### Calculated maximum gap near the Fermi level and distance to the site's neighbours, point defects in crystals that contain phosphorus

This table holds maximum gap near the Fermi level and distance to the site's neighbours of 12 point defects in crystals that contain phosphorus. None of it is measured. I calculated everything with r2SCAN in VASP 6.6.1.

```
crystal      crystal structure                      defect  max. gap near the Fermi level (eV)  mean distance to neighbours (Å)
Al5InP6                   C222  Te-doped, cell of 24 atoms                                 1.7                            2.713
Al3Sb2P                   Imm2  Sn-doped, cell of 30 atoms                                 1.1                            2.649
Al2In3As2P3                 Cm                    11.1% Si                                 1.4                            2.543
Ga5InP6                   P3m1  Cd-doped, cell of 36 atoms                                 1.2                            2.519
AlGaAsP                   P3m1  Si-doped, cell of 36 atoms                                 1.3                            2.403
GaInAsP                    R3m  Si-doped, cell of 32 atoms                                 0.5                            2.403
Al4GaP5                   Imm2  Ge-doped, cell of 30 atoms                                 1.8                            2.399
MgGeP2                   I-42d  Al-doped, cell of 32 atoms                                 1.8                            2.353
InP                zinc blende  Ru-doped, cell of 32 atoms                                 0.7                            2.281
B3AsP2                    Imm2  Te-doped, cell of 30 atoms                                 1.2                            2.219
Li3PO4                  Pmn2_1                    8.33% Mn                                 2.3                            2.127
GaAlP2                     R3m   N-doped, cell of 28 atoms                                 0.9                            1.959
```

In this table the maximum gap near the Fermi level does not follow the distance to the site's neighbours in any clear way. Te-doped Al5InP6 has the largest distance to the site's neighbours in the table, 2.713 Å. N-doped GaAlP2 has the smallest, 1.959 Å. I split the table: 5 crystals contain indium, with a mean distance to the site's neighbours of 2.492 Å. The rest have a mean of 2.301 Å. Si-doped GaInAsP and Ge-doped Al4GaP5 have nearly the same distance to the site's neighbours, 2.403 Å and 2.399 Å, but clearly different maximum gaps near the Fermi level: 0.5 eV and 1.8 eV.